The table lists 14 crystals of 5 elements together with their shear modulus, density and formation energy. All values were calculated with PET-MAD-S 1.6+D3(BJ) in UPET.

```
crystal	shear modulus (GPa)	density (g/cm³)	formation energy (eV/atom)
Al2AsPSe4S4 (P2)	10.05	3.174	-0.5553
BaSrCa2N2Cl2 (R3m)	36.41	3.879	-1.7982
HgH4C3Br2N (P-1)	5.36	4.118	-0.2693
MgZnSiGeN4 (P1)	107.41	4.706	-0.9348
Ga2In2TeSeS2 (P3)	13.33	4.973	-0.6055
MgZn3Si2Ge2N8 (P1)	109.96	5.140	-0.8294
SbAsSeSI2 (P2_1)	9.16	5.162	-0.4239
Y3AlGa3InN8 (Pm)	46.51	5.388	-1.0335
Ga6Cu2AsP3Te4 (Fmm2)	35.52	5.395	-0.3859
AlGaIn4Sb2As4 (C2)	26.14	5.407	-0.3126
HfSi3GeSnN8 (Pm)	60.33	5.422	-0.8295
YAlGa3In3N8 (Pm)	65.37	6.034	-0.6680
Bi4Sb4TeSe6S5 (Pm)	18.96	6.349	-0.3500
Bi2Sb2TeSe3S2 (Cm)	18.40	6.444	-0.3182
```

Compare the columns for shear modulus and formation energy. Where the shear modulus is higher, the formation energy is mostly lower. MgZn3Si2Ge2N8 and BaSrCa2N2Cl2 go against this tendency. MgZn3Si2Ge2N8 has the higher shear modulus of the two (109.96 GPa and 36.41 GPa), but its formation energy of -0.8294 eV/atom is higher than that of BaSrCa2N2Cl2, which is -1.7982 eV/atom. The shear modulus is highest for MgZn3Si2Ge2N8 (109.96 GPa) and lowest for HgH4C3Br2N (5.36 GPa).